## Computed mean nearest-neighbour distance and surface energy for films with (010) faces

The values below are calculated with PET-OMat-S in UPET and cover the mean nearest-neighbour distance and surface energy of 19 films with (010) faces.

\begin{tabular}{lrrrr}
\hline
crystal & crystal structure & film & mean nearest-neighbour distance (Å) & surface energy (J/m²) \\
\hline
SiGeO4(010) & Cmmm & 15.3 Å & 1.816 & 0.9 \\
Ta2O5(010) & Cmmm & 19.5 Å & 1.945 & 0.6 \\
Sc3AlN4(010) & C2/m & 7.7 Å & 2.042 & 2.5 \\
La2CoRuO6(010) & P2\_1/c & 8.6 Å & 2.062 & 1.1 \\
AlGa2N3(010) & Immm & 8.3 Å & 2.068 & 0.9 \\
ZrHfTiN3(010) & Imm2 & 8.9 Å & 2.155 & 1.1 \\
Ta2NbC3(010) & Immm & 6.7 Å & 2.182 & 1.2 \\
ZrHf3CN(010) & Amm2 & 15.1 Å & 2.234 & 1.7 \\
WP2(010) & Cmc2\_1 & 16.7 Å & 2.280 & 1.2 \\
MnFe2Co(010) & Imm2 & 6.0 Å & 2.400 & 2.5 \\
CoNiCu(010) & Imm2 & 3.6 Å & 2.410 & 2.1 \\
FeCo2Pt(010) & C2/m & 6.4 Å & 2.446 & 2.2 \\
Al3CoNi2(010) & Cmmm & 12.3 Å & 2.455 & 1.6 \\
AlAu(010) & P2\_1/m & 3.5 Å & 2.476 & 0.8 \\
TiTaSi4(010) & Amm2 & 7.1 Å & 2.487 & 1.8 \\
Al5Cu4Au(010) & Cm & 8.2 Å & 2.500 & 1.1 \\
Ge2TeS(010) & Cm & 4.0 Å & 2.516 & 0.2 \\
NbW2(010) & Fmmm & 4.6 Å & 2.622 & 2.8 \\
Ca2Cu(010) & Pnma & 4.1 Å & 2.723 & 0.6 \\
\hline
\end{tabular}

The surface energy ranges from 0.2 J/m² for Ge2TeS(010) to 2.8 J/m² for NbW2(010). The surface energy and the mean nearest-neighbour distance show no clear relation in this table. Separating the 5 crystals that contain cobalt from the rest gives mean values of surface energy of 1.9 J/m² and 1.2 J/m², respectively.